Electron affinity and band gap of films that contain selenium

Each row holds one of 11 films that contain selenium, together with its electron affinity and band gap. The values come from LAK calculations run in VASP 6.6.1. All structures were first relaxed with LDA, and these relaxed structures were used here.

| crystal | crystal structure | film | electron affinity (eV) | band gap (eV) |
|---|---|---|---|---|
| BeSe(110) | zinc blende | 3.6 Å | 2.4 | 4.2 |
| Zn3Cd2Se2S3(11-20) | R3m | 5.9 Å | 3.5 | 2.7 |
| Ag2Se(100) | Cmcm | 4.5 Å | 3.5 | 2.1 |
| PbSe(110) | – | 15 Å, Pb at the surface | 4.0 | 0.5 |
| CdSe(10-10) | wurtzite | 14.8 Å | 4.1 | 1.8 |
| Bi3SbTe5Se(010) | Cm | 8.6 Å | 4.2 | 0.5 |
| TlSe(101) | I4/mcm | 10.3 Å | 4.3 | 0.9 |
| Ge3Se2O4(101) | – | 7 Å, Se at the surface | 4.3 | 1.2 |
| Sn2Pb5Se7(110) | – | 15 Å, Sn at the surface | 4.3 | 0.5 |
| Cd2Pb5Se7(110) | – | 15 Å, Cd at the surface | 4.5 | 0.4 |
| Ge2Pb5Se7(110) | – | 15 Å, Ge at the surface | 5.0 | 0.2 |

Of all entries, BeSe(110) has the largest band gap (4.2 eV) and Ge2Pb5Se7(110) the smallest (0.2 eV). A larger electron affinity usually comes with a smaller band gap in this table, with some exceptions. Against this tendency, Ge3Se2O4(101) has a larger electron affinity than PbSe(110) (4.3 eV against 4.0 eV) but a larger band gap (1.2 eV against 0.5 eV). The 4 crystals that contain lead have a mean band gap of 0.4 eV. For the others, the mean is 1.9 eV.